This table lists the lattice parameter a and density of 6 crystals of space group I4/mmm that contain zinc, which I calculated with PBEsol in CP2K. Note on the mean atomic mass: it is derived from the formula, not from the calculations.

```
crystal,mean atomic mass (u),a (Å),density (g/cm³)
Ti2Zn,53.70,2.815,5.708
Mg2ZnN2,28.40,3.154,3.879
Mg2ZnP2,35.19,3.800,2.747
Mg2ZnAs2,52.77,3.915,3.724
BaZn2As2,83.59,4.121,6.080
Rb2ZnF4,44.62,4.166,4.370
```

Across this table, the mean atomic mass shows no clear dependence on the lattice parameter a. The lattice parameter a hardly differs between BaZn2As2 and Rb2ZnF4, at 4.121 Å and 4.166 Å, yet the mean atomic mass is 83.59 u for BaZn2As2 and 44.62 u for Rb2ZnF4.